Results for point defects in crystals that contain iron: maximum atomic spin moment and density of states near the Fermi level

This table holds maximum atomic spin moment and density of states near the Fermi level of 9 point defects in crystals that contain iron, each computed with r2SCAN using GPAW 26.7.0.

```
crystal    crystal structure                               defect  max. spin moment of an atom (μB)  DOS within 0.4 eV of the Fermi level (states/eV per atom)
GaFe3Ge2              P6/mmm     B interstitial, cell of 37 atoms                             2.375                                                        0.5
GaFe3             Cu3Au type           Zn-doped, cell of 32 atoms                             2.602                                                        0.5
FeGe                   P2_13           Sb-doped, cell of 32 atoms                             2.269                                                        0.6
AlFe2Mo               I4/mmm  Al-on-Mo antisite, cell of 32 atoms                             2.201                                                        0.6
FeCo2O4                 Imma                               25% Mn                             4.288                                                        0.2
Ba2NbFeO6             P4/mmm                             16.7% Cl                             3.639                                                        0.2
AlFe3             Cu3Au type                             16.7% Pd                             2.705                                                        0.5
FeCo               CsCl type  Fe-on-Co antisite, cell of 32 atoms                             3.056                                                        0.4
Fe                       bcc           Ta-doped, cell of 32 atoms                             2.775                                                        0.7
```

As a rule, though not without exceptions, a crystal with a larger maximum atomic spin moment has a lower density of states near the Fermi level. Not every pair follows this. For Ta-doped Fe the maximum atomic spin moment is 2.775 μB, for the B interstitial in GaFe3Ge2 it is 2.375 μB, yet the density of states near the Fermi level of Ta-doped Fe, at 0.7 states/eV per atom, is higher than the 0.5 states/eV per atom of the B interstitial in GaFe3Ge2. FeCo2O4 with 25% Mn has the largest maximum atomic spin moment (4.288 μB), the Al-on-Mo antisite in AlFe2Mo the smallest (2.201 μB).